**Computed Fermi velocity, mean nearest-neighbour distance and density of states near the Fermi level of crystals that contain tantalum**

The following table covers 15 crystals that contain tantalum and gives their Fermi velocity, mean nearest-neighbour distance and density of states near the Fermi level as calculated with PBE in GPAW 26.7.0.

| crystal | structure | mean Fermi velocity (×10⁵ m/s) | mean nearest-neighbour distance (Å) | DOS within 0.2 eV of the Fermi level (states/eV per atom) |
|---|---|---|---|---|
| TaCrCN | Pmm2 | 3.094 | 2.11 | 0.201 |
| TaWSiN | Pmm2 | 4.511 | 2.31 | 0.382 |
| Ta2AlGa | Cmmm | 5.540 | 2.84 | 0.410 |
| TiTaSiGe | Cm | 4.384 | 2.59 | 0.500 |
| TaAlCoCu | P4mm | 3.460 | 2.54 | 0.659 |
| TiTaC | R3m | 3.500 | 2.14 | 0.695 |
| TiTaCu2 | Pmm2 | 3.529 | 2.73 | 0.713 |
| TiTaCuRu | F-43m | 2.642 | 2.70 | 0.810 |
| TaNbW | P3m1 | 4.939 | 2.75 | 0.984 |
| TaCoPtRu | P4mm | 2.244 | 2.63 | 1.044 |
| TaAs | zinc blende | 2.776 | 2.51 | 1.219 |
| Ta3Nb | Cmmm | 4.445 | 2.87 | 1.440 |
| TiTa | WC type | 3.050 | 2.93 | 1.534 |
| TiTa3 | Cmmm | 3.313 | 2.85 | 1.670 |
| TiTa3 | Fm-3m | 4.154 | 2.86 | 1.754 |

- A higher density of states near the Fermi level usually goes with a larger mean nearest-neighbour distance in this set.
- The trend fails for TaAs against Ta2AlGa: TaAs leads in density of states near the Fermi level (1.219 states/eV per atom against 0.410 states/eV per atom), but its mean nearest-neighbour distance is smaller (2.51 Å against 2.84 Å).
- TiTa tops the table in mean nearest-neighbour distance with 2.93 Å. TaCrCN sits at the bottom with 2.11 Å.